Using the unnamed code with LDA, I obtained density of states near the Fermi level and distance to the site's neighbours for 8 point defects in crystals that contain silver. These are listed in the table.

\begin{tabular}{lrrrr}
\hline
crystal & crystal structure & defect & DOS within 0.4 eV of the Fermi level (states/eV per atom) & mean distance to neighbours (Å) \\
\hline
Ti2Ag & I4/mmm & In-doped, cell of 27 atoms & 0.8 & 2.89 \\
CsAg4Se3 & P4/mmm & N-doped, cell of 32 atoms & 0.4 & 2.11 \\
Al5Ag & P2/m & Ti-doped, cell of 36 atoms & 0.4 & 2.79 \\
Ni4AgAuSn4 & Pm & 25\% As & 0.4 & 2.39 \\
Cu2AgSn & P2\_1/m & 6.25\% Fe & 0.3 & 2.70 \\
LiAg7 & Fm-3m & Au-doped, cell of 32 atoms & 0.3 & 2.82 \\
Cd2AgAu & Heusler & 12.5\% Zn & 0.2 & 2.81 \\
Cu3Ag3Sn2 & Pmm2 & 16.7\% Cd, −0.75\% biaxial strain in the (100) plane & 0.2 & 2.87 \\
\hline
\end{tabular}

I find the largest distance to the site's neighbours for In-doped Ti2Ag (2.89 Å) and the smallest for N-doped CsAg4Se3 (2.11 Å). I see no clear relation between the density of states near the Fermi level and the distance to the site's neighbours in this table.